## Computed density, Fermi velocity and density of states near the Fermi level for crystals that contain magnesium

Listed below are 10 crystals that contain magnesium together with their density, Fermi velocity and density of states near the Fermi level. These values were obtained from r2SCAN calculations in VASP 6.6.1.

| crystal | structure | density (g/cm³) | mean Fermi velocity (×10⁵ m/s) | DOS within 0.2 eV of the Fermi level (states/eV per atom) |
|---|---|---|---|---|
| LaMgAg2 | Heusler | 6.673 | 4.2 | 0.902 |
| MgScAg2 | Heusler | 6.260 | 5.6 | 0.634 |
| MgCuPBr | P4/mmm | 4.473 | 4.2 | 0.602 |
| MgZnNi2 | Heusler | 6.924 | 4.5 | 0.569 |
| MgCuO2 | P-6m2 | 4.608 | 2.9 | 0.436 |
| MgAlAu | half-Heusler | 6.984 | 10.6 | 0.385 |
| MgCd | Fd-3m | 5.372 | 12.2 | 0.352 |
| Li2MgIn | Heusler | 3.470 | 10.6 | 0.279 |
| Mg2CdAg | Heusler | 5.815 | 13.5 | 0.253 |
| LiMg2Hg | Heusler | 5.621 | 11.6 | 0.240 |

At 0.902 states/eV per atom, the density of states near the Fermi level of LaMgAg2 is the highest in this set. That of LiMg2Hg, at 0.240 states/eV per atom, is the lowest. In general, crystals with a higher Fermi velocity have a lower density of states near the Fermi level, although the relation is not strict. The tendency is not followed by MgScAg2 and MgCuO2. Here MgScAg2 has the higher Fermi velocity, 5.6 ×10⁵ m/s compared with 2.9 ×10⁵ m/s, while its density of states near the Fermi level of 0.634 states/eV per atom is higher than the value of 0.436 states/eV per atom for MgCuO2. For the 3 crystals in the table that contain silver, the mean density of states near the Fermi level amounts to 0.596 states/eV per atom. The remaining crystals average 0.409 states/eV per atom.